Below are gap between filled and empty levels, change in volume per atom and distance to the site's neighbours for 7 point defects in crystals that contain oxygen. Every value comes from PBEsol calculations done in VASP.

| crystal | crystal structure | defect | gap between filled and empty levels (eV) | change in volume (%) | mean distance to neighbours (Å) |
|---|---|---|---|---|---|
| SiO2 | P4_12_12 | 12.5% B | 0.14 | −6.423 | 1.45 |
| ZrHf3O8 | Pmm2 | Ti-doped, cell of 24 atoms | 3.30 | −0.441 | 1.88 |
| AlGaIn2O6 | P-6m2 | Pb-doped, cell of 40 atoms | 0.00 | 4.205 | 2.17 |
| MgIn4CdO8 | F-43m | 12.5% H | 0.00 | 1.757 | 2.25 |
| SrCO3 | R-3c | Cd-doped, cell of 40 atoms | 4.05 | −3.034 | 2.35 |
| AlInCdO4 | R3m | Cl-doped, cell of 28 atoms | 0.00 | 3.950 | 2.42 |
| Zr2HfTiO8 | P2 | 4.17% As | 0.66 | 1.616 | 2.55 |

Crystals with a larger gap between filled and empty levels tend to have a smaller change in volume per atom, though not in every case. Not every pair follows the tendency. The gap between filled and empty levels of Ti-doped ZrHf3O8 is larger than that of SiO2 with 12.5% B (3.30 eV versus 0.14 eV), while its change in volume per atom of −0.441 % is larger than the −6.423 % of SiO2 with 12.5% B. Averaged over the 3 crystals that contain indium, the gap between filled and empty levels is 0.00 eV. The remaining crystals average 2.04 eV.